Computed Fermi velocity, density and volume per atom of crystals that contain carbon

This table collects calculated values of Fermi velocity, density and volume per atom for 13 crystals that contain carbon. The calculations used r2SCAN as implemented in the unnamed code.

| crystal | structure | mean Fermi velocity (×10⁵ m/s) | density (g/cm³) | volume per atom (Å³) |
|---|---|---|---|---|
| V2GeC | R3m | 2.94 | 6.6 | 11.688 |
| NbWSiC | P3m1 | 3.02 | 10.0 | 13.203 |
| HfMoC | R3m | 3.31 | 11.2 | 14.182 |
| Ta2CN | P3m1 | 3.66 | 12.0 | 13.473 |
| TaWC2 | Pmm2 | 3.72 | 14.8 | 10.932 |
| Ta2C | R-3m | 3.83 | 14.9 | 13.913 |
| Ti2CN | R3m | 4.28 | 4.1 | 12.470 |
| PaC | rock salt | 4.64 | 12.3 | 16.459 |
| TaWC2 | P-3m1 | 4.75 | 14.6 | 11.068 |
| In2CN | R-3m | 5.12 | 8.0 | 13.205 |
| WGeC2 | P3m1 | 5.55 | 9.3 | 12.512 |
| HfNbC2 | P-3m1 | 5.83 | 9.8 | 12.492 |
| SnC | WC type | 8.31 | 7.5 | 14.411 |

The volume per atom ranges from 10.932 Å³ for TaWC2 (Pmm2) to 16.459 Å³ for PaC. Sorting the crystals by volume per atom leaves their Fermi velocities without a recognizable pattern. Averaged over the 4 crystals that contain tungsten, the volume per atom is 11.929 Å³. For the remaining crystals the mean is 13.588 Å³.